The workflow computed lattice parameter a and minimum direct gap for 8 crystals of space group P2/m that contain oxygen. It used PBEsol as the method and CP2K 2026.2 as the program. The results are collected in the following table. The mean atomic mass is fixed by the composition. The calculations play no part in it.

| crystal | a (Å) | mean atomic mass (u) | minimum direct gap (eV) |
|---|---|---|---|
| TaNbO5 | 5.6280 | 50.6 | 2.673 |
| ZrHf2GeO8 | 4.7232 | 54.1 | 2.404 |
| Hf2GeSnO8 | 4.7208 | 56.4 | 1.718 |
| Hf2SiGeO8 | 4.5875 | 48.8 | 1.677 |
| SiGe3O8 | 4.4011 | 31.2 | 1.637 |
| HfGe3O8 | 4.5521 | 43.7 | 1.169 |
| Na3Co3GeO8 | 4.9528 | 29.8 | 0.890 |
| Ge3SnO8 | 4.5372 | 38.7 | 0.592 |

The minimum direct gap ranges from 0.592 eV for Ge3SnO8 to 2.673 eV for TaNbO5. Sorting by minimum direct gap gives a rough picture of the mean atomic mass. Crystals with a larger minimum direct gap mostly also have a higher mean atomic mass. TaNbO5 and Hf2GeSnO8 are an example of an exception. Although the minimum direct gap of TaNbO5 is larger, at 2.673 eV against 1.718 eV, its mean atomic mass is lower, at 50.6 u against 56.4 u. Whether each crystal can be made is not determined by calculations of this kind. Some are known only on paper.